Crystals of space group I4/mmm: lattice parameter a and Fermi velocity

Each row of the table belongs to one of 6 crystals of space group I4/mmm and gives lattice parameter a and Fermi velocity, calculated with AM05 in Quantum ESPRESSO.

| crystal | a (Å) | mean Fermi velocity (×10⁵ m/s) |
|---|---|---|
| Co | 2.8302 | 3.37 |
| Ni | 2.8870 | 3.10 |
| Pd | 3.2155 | 4.25 |
| In | 3.2685 | 15.32 |
| Au | 3.4460 | 13.79 |
| Sn | 3.9023 | 15.10 |

Looking at the lattice parameter a alone, the range runs from 2.8302 Å for Co to 3.9023 Å for Sn. As a rule, a higher Fermi velocity goes with a larger lattice parameter a in this table. Co runs against this: its Fermi velocity is higher than that of Ni (3.37 ×10⁵ m/s against 3.10 ×10⁵ m/s), yet its lattice parameter a, 2.8302 Å, is smaller than the 2.8870 Å of Ni.